## Lattice parameter a, net spin moment per atom and formation energy in a set of crystals of space group P3m1

For 8 crystals of space group P3m1, the table gives the lattice parameter a, net spin moment per atom and formation energy. These values come from calculations with PBE+D3(BJ), carried out in GPAW 26.7.0. Unlike the other columns, the mean atomic mass needs no calculation beyond the chemical formula.

```
crystal     mean atomic mass (u)   a (Å)  net moment per atom (μB)  formation energy (eV/atom)
V2Pt3Se9S                  95.33  3.6492                      0.17                      -0.463
V3ReSe2S6                  57.44  3.1629                      0.14                      -0.789
ReMo3SeS7                  64.79  3.1686                      0.04                      -0.816
TiReMo2S8                  56.87  3.1951                      0.03                      -0.927
Ti3V2Se8S2                 62.76  3.3948                      0.12                      -0.998
Hf3V2Se8S2                 88.88  3.5727                      0.14                      -1.085
Zr3V2Se8S2                 71.43  3.5759                      0.14                      -1.091
Ti2VMoS8                   41.59  3.2222                      0.07                      -1.126
```

Of all the crystals listed, V2Pt3Se9S has the largest net spin moment per atom (0.17 μB) and TiReMo2S8 the smallest (0.03 μB). On the whole, crystals with a larger net spin moment per atom also have a higher mean atomic mass, though the pattern is not without exceptions. V3ReSe2S6 does not fit this tendency: its net spin moment per atom is larger than that of ReMo3SeS7 (0.14 μB against 0.04 μB), yet its mean atomic mass is lower (57.44 u against 64.79 u). The mean net spin moment per atom is 0.05 μB for the 3 crystals that contain molybdenum and 0.14 μB for all the others.